## Computed values for crystals that contain mercury: band gaps

The table lists the band gaps of 10 crystals that contain mercury, calculated with PBE0@PBE in GPAW. These calculations use structures that had already been relaxed with PBEsol. Unlike the other columns, the mean atomic mass comes from the formula alone and was not calculated.

| crystal | structure | mean atomic mass (u) | band gap (eV) |
|---|---|---|---|
| ZnCd3HgTe5 | Cm | 124 | 1.857 |
| K2Hg3Sn2S8 | C2 | 78 | 2.894 |
| K2Hg3Pb2S8 | C2 | 90 | 2.261 |
| K2HgO2 | I4/mmm | 62 | 4.409 |
| HfHgO3 | R-3c | 85 | 3.605 |
| CdHg2Te3 | C2 | 149 | 1.405 |
| K2Hg3Si2S8 | C2 | 66 | 3.243 |
| Zn2HgS3 | I-4m2 | 71 | 2.720 |
| K2Hg3Ge2S8 | C2 | 72 | 3.101 |
| MgHg3Te4 | I-42m | 142 | 1.344 |

No crystal in the table has a band gap above that of K2HgO2, which is 4.409 eV, and none has one below that of MgHg3Te4, which is 1.344 eV. There is a general trend in the table. When the band gap is larger, the mean atomic mass is in most cases lower. The trend does not hold for HfHgO3 and Zn2HgS3. Although HfHgO3 has the larger band gap, 3.605 eV compared with 2.720 eV, its mean atomic mass of 85 u is higher than that of Zn2HgS3, 71 u. Going down the group in the series K2Hg3Si2S8 3.243 eV, K2Hg3Ge2S8 3.101 eV, K2Hg3Sn2S8 2.894 eV, K2Hg3Pb2S8 2.261 eV, the band gap falls without interruption. Among the crystals, 3 contain tellurium. Their mean band gap is 1.535 eV, while the other crystals have a mean of 3.176 eV.

The calculations say nothing about whether all of these crystals can be made. Some of them have so far only been described on paper.